# Record of maximum gap near the Fermi level and outward shift of the neighbours for point defects in crystals that contain nitrogen

Calculated values of maximum gap near the Fermi level and outward shift of the neighbours for 13 point defects in crystals that contain nitrogen are given below. All runs used PBEsol in VASP.

| crystal | crystal structure | defect | max. gap near the Fermi level (eV) | mean outward shift of neighbours (Å) |
|---|---|---|---|---|
| AlIn3N4 | Pm | In-on-Al antisite, cell of 32 atoms | 0.3 | 0.2 |
| Y2Sc2InN5 | R3m | Y-on-Sc antisite (site 1 of 2), cell of 30 atoms | 0.5 | 0.1 |
| Y2Sc3InN6 | Cm | Y-on-Sc antisite (site 3 of 3), cell of 24 atoms | 0.6 | 0.1 |
| ScInN2 | P3m1 | In vacancy, cell of 35 atoms | 1.0 | 0.2 |
| MgSiN2 | P3m1 | Mg vacancy, cell of 35 atoms | 1.0 | 0.0 |
| InAlN2 | R3m | Al-on-In antisite, cell of 28 atoms | 1.1 | -0.2 |
| YSc3InN5 | Cm | Sc vacancy (site 2 of 3), cell of 29 atoms | 1.3 | 0.2 |
| MgGa2GeN4 | Pmm2 | Mg-on-Ge antisite, cell of 32 atoms | 1.7 | 0.1 |
| CrH12IN4Cl2 | C2/m | N-on-Cl antisite, cell of 40 atoms | 1.7 | -0.2 |
| ScAl2Ga3N6 | Cm | N vacancy (next to 2 Al and 2 Ga), cell of 35 atoms | 2.0 | 0.0 |
| Si3Ge2SnN8 | Pm | Si-on-Ge antisite (site 1 of 2), cell of 28 atoms | 2.6 | -0.1 |
| Li12WMoN8 | P-4m2 | Li vacancy (site 1 of 4), cell of 43 atoms | 2.8 | 0.1 |
| Al3GaB2N6 | P31m | Ga-on-B antisite, cell of 36 atoms | 3.8 | 0.3 |

Of the crystals in the table, the Ga-on-B antisite in Al3GaB2N6 had the largest maximum gap near the Fermi level (3.8 eV) and the In-on-Al antisite in AlIn3N4 the smallest maximum gap near the Fermi level (0.3 eV). In this table, knowing the outward shift of the neighbours of a crystal said little about its maximum gap near the Fermi level. The 6 crystals that contain indium had a mean maximum gap near the Fermi level of 0.8 eV. The others had a mean of 2.2 eV.